For 14 crystals that contain gallium, the table reports the minimum direct gaps as calculated with r2SCAN in GPAW. A separate method, PBEsol, supplies the relaxed crystal structures used here. The mean atomic mass listed here derives from the formula and needs no calculation.

| crystal | minimum direct gap (eV) | mean atomic mass (u) |
|---|---|---|
| Ga5SbAs2P4 (Cm) | 1.0 | 62 |
| Al2Ga3InN6 (P3m1) | 1.3 | 38 |
| Ga4SbAsP2 (Pmm2) | 0.8 | 67 |
| Ga7SbAs2P4 (Cm) | 1.2 | 63 |
| GaInAsP (R3m) | 0.3 | 73 |
| Ga4AsP3 (P-4m2) | 1.8 | 56 |
| Ga2InP3 (P3m1) | 1.5 | 58 |
| VGaO4 (P-42_1m) | 1.1 | 31 |
| GaIn2P3 (I-4m2) | 1.3 | 65 |
| Al2GaP3 (P3m1) | 2.6 | 36 |
| AlGa7As5P3 (Cm) | 1.5 | 61 |
| AlGa5P6 (Pm) | 1.9 | 47 |
| AlGaCu2O4 (P-3m1) | 2.6 | 36 |
| GaAsP2Se6 (P2_1) | 0.6 | 68 |

- The table shows a tendency for the mean atomic mass to be lower when the minimum direct gap is larger.
- Against the trend, the mean atomic mass of Ga4AsP3 is higher than that of VGaO4, 56 u against 31 u, although its minimum direct gap is larger, 1.8 eV against 1.1 eV.
- The 5 crystals that contain aluminium have a mean minimum direct gap of 2.0 eV, the others a mean of 1.1 eV.